This table lists the effective hole mass and minimum direct gap of 11 crystals that contain arsenic, calculated with MS2 in GPAW. Structural relaxation was carried out separately, with PBEsol, before the properties were computed.

<table>
<tr><th>crystal</th><th>hole mass (mₑ)</th><th>minimum direct gap (eV)</th></tr>
<tr><td>AlBBiAs (R3m)</td><td>0.12</td><td>0.600</td></tr>
<tr><td>Al2GaInSbAsP2 (Pm)</td><td>0.23</td><td>0.693</td></tr>
<tr><td>GaAlAs2 (P3m1)</td><td>0.21</td><td>1.168</td></tr>
<tr><td>AlGa2As3 (Cm)</td><td>0.17</td><td>1.238</td></tr>
<tr><td>Ga3AlAs4 (Pmm2)</td><td>0.16</td><td>1.306</td></tr>
<tr><td>Al4SbAs2P (Pm)</td><td>0.32</td><td>1.334</td></tr>
<tr><td>Al4SbAs3 (Cm)</td><td>0.28</td><td>1.462</td></tr>
<tr><td>AlInAsP (Pmm2)</td><td>0.23</td><td>1.544</td></tr>
<tr><td>Al8As5P3 (Pm)</td><td>0.34</td><td>1.716</td></tr>
<tr><td>Al8As7P (Pmm2)</td><td>0.29</td><td>1.775</td></tr>
<tr><td>Al2AsP (R3m)</td><td>0.33</td><td>2.600</td></tr>
</table>

Crystals with a larger minimum direct gap tend to have a larger effective hole mass as well, although the relation is not strict. The tendency does not hold for Ga3AlAs4 and Al2GaInSbAsP2. Although the minimum direct gap of Ga3AlAs4 is larger (1.306 eV compared with 0.693 eV), its effective hole mass, 0.16 mₑ, is smaller than that of Al2GaInSbAsP2, 0.23 mₑ. Another exception is found for AlInAsP and Al4SbAs2P. Of the two, AlInAsP has the larger minimum direct gap, at 1.544 eV against 1.334 eV, while its effective hole mass (0.23 mₑ) is smaller than that of Al4SbAs2P (0.32 mₑ).